### Data set: formation energy, density and mean nearest-neighbour distance of crystals that contain nitrogen

The data set covers 9 crystals that contain nitrogen. Their formation energy, density and mean nearest-neighbour distance are computed values, from MACE-MPA-0+D3(BJ) calculations run in MACE 0.3.16. The column giving mean atomic mass is obtained from each formula and is not an outcome of the calculations.

| crystal | formation energy (eV/atom) | density (g/cm³) | mean nearest-neighbour distance (Å) | mean atomic mass (u) |
|---|---|---|---|---|
| GaB3AsN3 (Pmm2) | -0.27 | 3.7 | 1.552 | 27.39 |
| Zr3Si3N8 (P-6) | -1.18 | 4.2 | 1.830 | 33.57 |
| GaAlN2 (Pm) | -1.09 | 4.7 | 1.904 | 31.18 |
| SiGeSnN4 (Pm) | -0.33 | 5.2 | 1.850 | 39.35 |
| Sc2AlInN4 (Pmmm) | -1.28 | 5.5 | 2.157 | 35.97 |
| YSc3InN5 (R3m) | -1.58 | 5.6 | 2.280 | 40.86 |
| GaIn3N4 (P3m1) | -0.15 | 6.6 | 2.083 | 58.78 |
| YIn4N5 (Immm) | -0.28 | 7.8 | 2.333 | 61.82 |
| TaCuN2 (R-3m) | -0.62 | 9.1 | 1.900 | 68.13 |

The values of mean nearest-neighbour distance span from 1.552 Å (GaB3AsN3) up to 2.333 Å (YIn4N5). Sorting the table by density shows that the mean nearest-neighbour distance is mostly larger where the density is higher, though not in every case. TaCuN2 and Sc2AlInN4 go against this tendency. The density of TaCuN2 is higher (9.1 g/cm³ compared with 5.5 g/cm³), but its mean nearest-neighbour distance, at 1.900 Å, is smaller than the 2.157 Å of Sc2AlInN4. Whether each of these crystals can be made is not shown by the calculations, and some of them exist only on paper.